Table of lattice parameter b, density and mean nearest-neighbour distance for crystals of space group P2/m that contain sulfur

Using UPET with PET-OMat-S, we computed the lattice parameter b, density and mean nearest-neighbour distance of 13 crystals of space group P2/m that contain sulfur. The results are listed in the table.

```json
[
  {"crystal": "Pb4Te2SeS", "b (Å)": 4.48, "density (g/cm³)": 7.8, "mean nearest-neighbour distance (Å)": 3.12},
  {"crystal": "Sn4Te2SeS", "b (Å)": 4.38, "density (g/cm³)": 5.9, "mean nearest-neighbour distance (Å)": 3.03},
  {"crystal": "Pb6TeSe2S3", "b (Å)": 4.37, "density (g/cm³)": 7.6, "mean nearest-neighbour distance (Å)": 3.07},
  {"crystal": "Sn6TeSe2S3", "b (Å)": 4.25, "density (g/cm³)": 5.6, "mean nearest-neighbour distance (Å)": 2.97},
  {"crystal": "CdGeSn4Se3S3", "b (Å)": 4.11, "density (g/cm³)": 5.5, "mean nearest-neighbour distance (Å)": 2.86},
  {"crystal": "Ge4Te2SeS", "b (Å)": 4.09, "density (g/cm³)": 5.6, "mean nearest-neighbour distance (Å)": 2.84},
  {"crystal": "Mg2ZnCd3S6", "b (Å)": 3.81, "density (g/cm³)": 4.5, "mean nearest-neighbour distance (Å)": 2.53},
  {"crystal": "NiCuSe2S2", "b (Å)": 3.74, "density (g/cm³)": 5.4, "mean nearest-neighbour distance (Å)": 2.30},
  {"crystal": "ZrPdTe2S2", "b (Å)": 3.74, "density (g/cm³)": 5.9, "mean nearest-neighbour distance (Å)": 2.61},
  {"crystal": "LiNiSe2S2", "b (Å)": 3.72, "density (g/cm³)": 4.4, "mean nearest-neighbour distance (Å)": 2.30},
  {"crystal": "ScInSeS2", "b (Å)": 3.72, "density (g/cm³)": 4.2, "mean nearest-neighbour distance (Å)": 2.59},
  {"crystal": "Cr2CuS4", "b (Å)": 3.48, "density (g/cm³)": 4.2, "mean nearest-neighbour distance (Å)": 2.39},
  {"crystal": "TaFeS2O2", "b (Å)": 3.18, "density (g/cm³)": 6.0, "mean nearest-neighbour distance (Å)": 2.17}
]
```

Pb4Te2SeS had the largest lattice parameter b of all the crystals, 4.48 Å, whereas the lattice parameter b of TaFeS2O2 was the smallest, 3.18 Å. I found that a larger lattice parameter b usually went together with a larger mean nearest-neighbour distance. This did not hold for NiCuSe2S2 and ScInSeS2. The lattice parameter b of NiCuSe2S2 was larger, 3.74 Å against 3.72 Å, yet its mean nearest-neighbour distance was smaller, 2.30 Å against 2.59 Å. In the series Ge4Te2SeS 4.09 Å, Sn4Te2SeS 4.38 Å, Pb4Te2SeS 4.48 Å, only one element changed, moving down a group of the periodic table, and the lattice parameter b increased at every step. The 9 crystals that contain selenium had a mean lattice parameter b of 4.10 Å, while the mean for the remaining crystals was 3.55 Å.